Calculated density and mean nearest-neighbour distance of crystals of space group C2

Here we give the density and mean nearest-neighbour distance of 21 crystals of space group C2. The values come from PBEsol calculations in VASP.

| crystal | density (g/cm³) | mean nearest-neighbour distance (Å) |
|---|---|---|
| Li4C2SO5 | 2.1 | 1.54 |
| Y4TaNb2SbO16 | 6.3 | 1.97 |
| Ga2Cd4AgAuO8 | 7.1 | 1.99 |
| MgCd5O6 | 6.1 | 2.10 |
| YSc2Ga3N6 | 6.0 | 2.13 |
| NbCrP8 | 4.1 | 2.23 |
| CdCu2GeSe2S2 | 5.3 | 2.33 |
| Hf3Si3P8 | 5.3 | 2.34 |
| Zn4SiSn3P8 | 4.3 | 2.35 |
| CoRu4Mo3 | 11.2 | 2.45 |
| Cd2Ge2BiAs2P | 6.0 | 2.47 |
| SiGe4Sn | 5.6 | 2.47 |
| Al8Cu3Ru | 4.8 | 2.49 |
| In5As3P2 | 5.3 | 2.58 |
| ZrHfTi2Si6Ge2 | 6.1 | 2.60 |
| Al3Cu2Ag | 6.1 | 2.63 |
| KInP2Te7 | 5.0 | 2.66 |
| AlGa2In3Sb6 | 5.4 | 2.71 |
| Sb4Te3Se3 | 6.3 | 2.74 |
| Te5Se | 6.5 | 2.80 |
| Lu3YMg2 | 6.9 | 3.31 |

The mean nearest-neighbour distance is largest for Lu3YMg2 (3.31 Å) and smallest for Li4C2SO5 (1.54 Å). Knowing the mean nearest-neighbour distance of a crystal here does not tell us much about its density.